Here we collect outward shift of the neighbours, maximum shift of a host atom and defect formation energy of 11 zinc vacancies, each value calculated with SevenNet-l3i5 using SevenNet 0.13.0.

\begin{tabular}{lrrrrr}
\hline
crystal & crystal structure & defect & mean outward shift of neighbours (Å) & max. shift of a host atom (Å) & defect formation energy (eV) \\
\hline
MgZnO2 & Cmmm & Zn vacancy, cell of 31 atoms & 0.27 & 0.35 & 5.7 \\
MgZn3O4 & P3m1 & Zn vacancy (site 1 of 3), cell of 31 atoms & 0.22 & 0.29 & 5.5 \\
Zn5CdO6 & Pmm2 & Zn vacancy (site 2 of 3), cell of 23 atoms & 0.20 & 0.24 & 5.3 \\
ZnO & zinc blende & Zn vacancy, cell of 31 atoms & 0.20 & 0.20 & 5.2 \\
Zn3Cd2Te2S3 & R3m & Zn vacancy (site 2 of 3), cell of 29 atoms & 0.18 & 0.31 & 2.5 \\
ZnIn2O4 & spinel & Zn vacancy, cell of 27 atoms & 0.16 & 0.16 & 5.9 \\
Mg3ZnO4 & Cmmm & Zn vacancy, −1\% biaxial strain in the (001) plane, cell of 31 atoms & 0.08 & 0.10 & 4.4 \\
Mg2Zn3CdSe6 & P3m1 & Zn vacancy (site 1 of 3), cell of 35 atoms & 0.01 & 0.14 & 3.2 \\
ZnS & P6\_3mc & Zn vacancy (site 3 of 3), cell of 35 atoms & -0.06 & 0.09 & 3.9 \\
Zn2SeS & P-4m2 & Zn vacancy, cell of 31 atoms & -0.14 & 0.26 & 3.2 \\
Zn3Te2Se & Cmc2\_1 & Zn vacancy (site 1 of 3), cell of 23 atoms & -0.25 & 0.27 & 1.7 \\
\hline
\end{tabular}

We see a general tendency for a higher defect formation energy to go with a larger outward shift of the neighbours. Compare the Zn vacancy in ZnS with the Zn vacancy in Zn3Cd2Te2S3: the defect formation energy of the Zn vacancy in ZnS is higher (3.9 eV against 2.5 eV), and still its outward shift of the neighbours is smaller, at -0.06 Å against 0.18 Å. For the defect formation energy, the Zn vacancy in ZnIn2O4 leads the table with 5.9 eV, and the Zn vacancy in Zn3Te2Se comes last with 1.7 eV. We treat the defects as neutral and take their energies for atoms exchanged with the pure elements.